Overview of volume per atom and density for crystals that contain tantalum

Below are 13 crystals that contain tantalum with their volume per atom and density, as calculated in the unnamed plane-wave code with PBE. The mean atomic mass in the table comes straight from the formula, not from the calculations.

```
crystal     structure  volume per atom (Å³)  mean atomic mass (u)  density (g/cm³)
SrTaO2         P4/nmm                 15.57                    75             8.01
Ta4H3           Pm-3m                 11.34                   104            15.20
Ta2H3            R-3c                  8.74                    73            13.87
Ca2Ta     cubic Laves                 27.42                    87             5.27
TaSi2Ge3       P6/mmm                 27.73                    76             4.54
TaI              R-3m                 23.58                   154            10.84
Ta2Ga          P6/mmm                 17.74                   144            13.47
Ta3BN3           I4mm                 11.79                    85            11.98
TaTlO4         P4/mmm                 11.60                    75            10.72
SrTa2O2        I4/mmm                 21.38                    96             7.48
ScTa3Os         Pm-3m                 23.20                   156            11.14
Ta2PtS4        P4/mmm                 31.18                    98             5.21
Hf2TaN4          C2/m                 12.57                    85            11.21
```

The highest density in the table belongs to Ta4H3 (15.20 g/cm³), the lowest density to TaSi2Ge3 (4.54 g/cm³). On the whole, the density and the volume per atom move in opposite directions: a higher density tends to come with a smaller volume per atom. The trend breaks for Ta2Ga and TaTlO4. Ta2Ga has a density of 13.47 g/cm³ and TaTlO4 one of 10.72 g/cm³, yet the volume per atom is 17.74 Å³ for Ta2Ga and 11.60 Å³ for TaTlO4, so larger for Ta2Ga. Ta2Ga is the denser of the two even though it has the larger volume per atom. The reason is that its atoms are heavier on average, 144 u against 75 u for TaTlO4. The density hardly differs between TaI (10.84 g/cm³) and TaTlO4 (10.72 g/cm³). The volume per atom does, though: 23.58 Å³ for TaI, 11.60 Å³ for TaTlO4.